A table of formation energy, volume per atom, maximum zone-centre phonon frequency without LO shift and elastic constant C33 for crystals of space group P4/mbm

We start with 13 crystals of space group P4/mbm. Their formation energy, volume per atom, maximum zone-centre phonon frequency without LO shift and elastic constant C33 were calculated with PET-OMat-S in UPET, and the table shows the results.

```
crystal   formation energy (eV/atom)  volume per atom (Å³)  max. phonon at Γ, no LO shift (cm⁻¹)  C33 (GPa)
Ge2Sn3                        0.1631                 24.68                                118.67       58.6
Lu2Pd2Si                     −0.7893                 19.61                                184.37      126.2
Ga3Ge2                        0.1651                 20.10                                193.53       54.1
Y2AgGe2                      −0.7315                 21.91                                231.13      133.6
Hf3Ga2                       −0.4423                 19.39                                243.74      141.3
Ga2Mo3                        0.0747                 15.38                                312.72      278.9
Zr2TaSi2                     −0.8419                 17.72                                428.86      222.5
Hf2TaSi2                     −0.7964                 17.29                                444.22      233.0
Ti2IrSi2                     −0.9145                 14.77                                465.79      231.9
Ti2PdSi2                     −0.7968                 14.89                                470.91      210.1
Ti2PtSi2                     −0.9001                 14.90                                474.27      203.7
Zr2CrB2                      −0.4987                 13.12                                648.97      330.8
Ti2CrB2                      −0.6602                 10.72                                716.64      391.6
```

As a rule, though not without exceptions, the crystals whose elastic constant C33 is higher have a smaller volume per atom. One exception is worth pointing out: Hf2TaSi2 has a higher elastic constant C33 than Ti2PdSi2 (233.0 GPa against 210.1 GPa), but its volume per atom is larger, 17.29 Å³ compared with 14.89 Å³. We see a further exception when Ga2Mo3 is compared with Ti2IrSi2. Here Ga2Mo3 has the higher elastic constant C33, 278.9 GPa against 231.9 GPa for Ti2IrSi2. Its volume per atom, however, is larger: 15.38 Å³ for Ga2Mo3 and 14.77 Å³ for Ti2IrSi2. It helps to split the table in two. Of the crystals, 3 contain germanium, and their mean elastic constant C33 is 82.1 GPa, whereas the other crystals have a mean of 237.0 GPa.